The table below lists Fermi velocity, Young's modulus and density for 9 crystals of two elements. All values were calculated with optB88-vdW in SIESTA 5.4.2.

```
crystal	mean Fermi velocity (×10⁵ m/s)	Young's modulus (GPa)	density (g/cm³)
HfN (rock salt)	10.769	388.8	13.6
ScBi (rock salt)	5.841	86.7	7.7
LaAg (CsCl type)	4.475	48.0	7.5
Ti2Co (antifluorite)	2.985	38.7	5.3
TiN (rock salt)	6.938	469.4	5.3
LaS (rock salt)	6.854	104.4	5.5
TiRu (CsCl type)	6.983	276.2	8.4
NiSn (CsCl type)	6.131	32.6	9.0
FeCl2 (R-3m)	1.374	38.0	3.3
```

TiN comes out with the highest Young's modulus, 469.4 GPa. At the other end is NiSn, with 32.6 GPa. Crystals with a higher Fermi velocity mostly have a higher Young's modulus as well. It is a tendency, not a strict rule. Compare NiSn with LaAg. NiSn has the higher Fermi velocity of the two, 6.131 ×10⁵ m/s against 4.475 ×10⁵ m/s. Its Young's modulus is still lower, 32.6 GPa against 48.0 GPa.